**Elastic constant C33, bulk modulus and Poisson's ratio in a set of crystals that contain zirconium**

This table holds calculated elastic constant C33, bulk modulus and Poisson's ratio for 17 crystals that contain zirconium. The method was PBE, run in the unnamed plane-wave code. Unlike the other values, the mean atomic mass is simply worked out from the formula.

```
crystal    structure  C33 (GPa)  bulk modulus (GPa)  Poisson's ratio  mean atomic mass (u)
ZrHfN2        P4/nmm        542                 256           0.2508                  74.4
ZrHf5N6        P-62m        534                 257           0.2445                  89.0
ZrN        NiAs type        513                 246           0.2559                  52.6
Zr3NbO8       I4/mmm        496                 242           0.3192                  41.2
ZrSiC2          P3m1        322                 158           0.4050                  35.8
ZrHfGe2O8        I-4        287                 206           0.3154                  45.2
Zr2SiGeO8        I-4        283                 211           0.3188                  34.3
ZrHfBe10      P6/mmm        277                 129           0.1496                  30.0
ZrBe5         P6/mmm        269                 127           0.1538                  22.7
Zr2GeSnO8      I-42m        263                 185           0.3525                  41.8
ZrO2        P4_2/nmc        248                 164           0.3694                  41.1
Ba3Zr2O7      I4/mmm        205                 119           0.2678                  58.9
Zr4SeS7          R3m         85                  39           0.2254                  55.7
ZrSn3S8         R-3m         75                  36           0.2431                  58.7
ZrAs2S6       P4_2/m         67                  14           0.2869                  48.2
ZrSiTe        P4/nmm         20                  37           0.1539                  82.3
ZrGeTe        P4/nmm         19                  39           0.1848                  97.2
```

- ZrHfN2 has the highest elastic constant C33 in the table, at 542 GPa. ZrGeTe has the lowest elastic constant C33, at 19 GPa.
- Compare the bulk modulus with the elastic constant C33. In most cases the crystal whose bulk modulus is higher also has the higher elastic constant C33.
- ZrGeTe is an exception. Its bulk modulus is higher than that of ZrSn3S8 (39 GPa against 36 GPa). Yet its elastic constant C33 is lower: 19 GPa against 75 GPa.
- 3 crystals in the table contain nitrogen. Their mean elastic constant C33 is 530 GPa. The rest average 208 GPa.